Here we report the net spin moment per atom and density of states near the Fermi level for 17 crystals that contain manganese, all calculated with PBEsol using SIESTA.

```
crystal,structure,net moment per atom (μB),DOS within 0.2 eV of the Fermi level (states/eV per atom)
MnAlCoNi,P4mm,1.1,0.493
BaYMnCuO5,P4mm,0.4,0.224
MnAu4,I4/m,0.8,0.299
MnGaPt2,Heusler,1.0,0.502
MnAlGe,P4/nmm,0.6,0.562
MnGa,P2_13,1.1,0.920
Mn2CdPdSb2,R3m,1.5,0.503
MnAlAu2,Heusler,1.0,0.393
Y2Mn2S3O3,P-4m2,0.7,0.442
Mn5Ni4Pt,P4/mmm,2.2,0.637
MnCoNi6,Pmm2,1.1,1.169
MnCoNi3Pd3,P-4m2,1.1,1.073
Mn3Ga,Fm-3m,0.8,1.312
Mn4SeS3,P3m1,2.4,0.422
MnZnO2,I4_1/amd,1.2,0.091
Mn2SeS,R-3m,2.1,0.616
SrMnAuAs2,I-4m2,0.8,0.250
```

We see no clear link between the net spin moment per atom and the density of states near the Fermi level across this table. The density of states near the Fermi level ranges from 0.091 states/eV per atom for MnZnO2 to 1.312 states/eV per atom for Mn3Ga. The 3 crystals that contain oxygen have a mean density of states near the Fermi level of 0.252 states/eV per atom. The others average 0.654 states/eV per atom.